Films with (010) faces that contain silicon and their calculated surface energy and work function

All values of surface energy and work function in the table refer to 11 films with (010) faces that contain silicon and were computed with Quantum ESPRESSO 7.5 at the PBE level.

| crystal | crystal structure | film | surface energy (J/m²) | work function (eV) |
|---|---|---|---|---|
| Pd2SiGe(010) | Pmc2_1 | 6.3 Å | 1.37 | 4.30 |
| HfTiSi2(010) | P2_1/m | 9.3 Å | 1.84 | 3.72 |
| NiPdSi2(010) | Pmc2_1 | 11.9 Å | 1.70 | 4.30 |
| Pd5PtSi3(010) | Amm2 | 16.8 Å | 1.40 | 4.66 |
| TiSi2(010) | Fddd | 6.2 Å | 1.84 | 4.68 |
| MnIrSi(010) | Pnma | 3.9 Å | 2.09 | 4.63 |
| TiIrSi2(010) | Pmc2_1 | 4.7 Å | 1.45 | 4.79 |
| HfPdSi(010) | Pnma | 5.8 Å | 2.24 | 4.39 |
| TiNbSi4(010) | Amm2 | 3.6 Å | 2.00 | 4.66 |
| PdSi(010) | Pnma | 8.7 Å | 1.32 | 4.67 |
| ZrSi(010) | Pnma | 5.7 Å | 1.78 | 3.74 |

The work function is largest for TiIrSi2(010) (4.79 eV) and smallest for HfTiSi2(010) (3.72 eV). No systematic connection between the work function and the surface energy is apparent in these data. A similar work function, 4.63 eV for MnIrSi(010) and 4.67 eV for PdSi(010), does not imply a similar surface energy: the values are 2.09 J/m² and 1.32 J/m².